The heat capacity at 300 K and mean nearest-neighbour distance of 15 crystals that contain magnesium were calculated with LDA. The program was VASP. The results are in the table.

| crystal | structure | isobaric heat capacity at 300 K (J/(K·mol of atoms)) | mean nearest-neighbour distance (Å) |
|---|---|---|---|
| Mg8SiGe3 | Pm-3m | 23.30 | 2.72 |
| MgHg | CsCl type | 25.42 | 2.94 |
| Mg8Si3Ge | Pm-3m | 22.95 | 2.72 |
| MgPd | CsCl type | 23.83 | 2.69 |
| Mg2AgRh | Heusler | 23.85 | 2.71 |
| Li2MgTl | Heusler | 23.66 | 2.84 |
| MgZnTe2 | P-4m2 | 23.75 | 2.65 |
| MgO | zinc blende | 17.95 | 1.96 |
| MgTl | CsCl type | 25.86 | 3.09 |
| MgB2 | P6/mmm | 16.17 | 1.99 |
| MgTiB4 | Pmmm | 15.35 | 1.95 |
| MgTe | zinc blende | 23.43 | 2.76 |
| MgAg | CsCl type | 24.56 | 2.81 |
| MgRh | CsCl type | 23.43 | 2.64 |
| Mg2Si | antifluorite | 22.77 | 2.71 |

Sort the crystals by heat capacity at 300 K. The mean nearest-neighbour distance then mostly grows as well. So a higher heat capacity at 300 K tends to mean a larger mean nearest-neighbour distance. Not every pair follows the trend. Take MgZnTe2 and Mg8Si3Ge, with a heat capacity at 300 K of 23.75 J/(K·mol of atoms) and 22.95 J/(K·mol of atoms). The mean nearest-neighbour distance values are 2.65 Å and 2.72 Å. So the mean nearest-neighbour distance of MgZnTe2 is smaller, against the trend. MgTl has the highest heat capacity at 300 K in the table, 25.86 J/(K·mol of atoms). The lowest heat capacity at 300 K belongs to MgTiB4, with 15.35 J/(K·mol of atoms).